Each row of the table is one of 18 crystals of space group P-4m2, and the columns give the mean nearest-neighbour distance, elastic constant C11 and formation energy. All values come from calculations with PET-OMAD-S, run in UPET.

| crystal | mean nearest-neighbour distance (Å) | C11 (GPa) | formation energy (eV/atom) |
|---|---|---|---|
| NaLiHgTe2 | 2.90 | 47.22 | −0.520 |
| SnPb2C | 2.53 | 56.66 | 0.925 |
| GeSnPb2 | 2.80 | 60.04 | 0.218 |
| Cd4Te3Se | 2.75 | 64.74 | −0.417 |
| Ga6BiSb5 | 2.65 | 83.62 | −0.092 |
| Al3InSb2As2 | 2.57 | 99.23 | −0.201 |
| In2AsP | 2.58 | 103.48 | −0.196 |
| Zr2Al3Tl3 | 3.01 | 117.24 | −0.132 |
| GaAlP2 | 2.36 | 147.96 | −0.482 |
| GeSn4C3 | 2.25 | 161.54 | 0.694 |
| Sc2ZnCuSi4 | 2.58 | 180.78 | −0.476 |
| RbTiCuN2 | 2.19 | 181.97 | −0.653 |
| Ti2ZnCuSi4 | 2.52 | 227.43 | −0.503 |
| Al2PN | 2.06 | 231.24 | −0.762 |
| YGaN2 | 2.06 | 240.56 | −0.925 |
| Ti2Pt2SiGe | 2.54 | 262.37 | −0.941 |
| B2AsN | 1.78 | 327.84 | 0.003 |
| GeC3 | 1.72 | 587.42 | 0.798 |

The highest elastic constant C11 in the table belongs to GeC3, at 587.42 GPa. The lowest belongs to NaLiHgTe2, at 47.22 GPa. In most cases, a crystal whose elastic constant C11 is higher has a mean nearest-neighbour distance that is smaller, although there are exceptions. Not every pair follows the trend. Zr2Al3Tl3, whose elastic constant C11 is higher than that of SnPb2C (117.24 GPa versus 56.66 GPa), has a mean nearest-neighbour distance of 3.01 Å, which is larger than the 2.53 Å found for SnPb2C.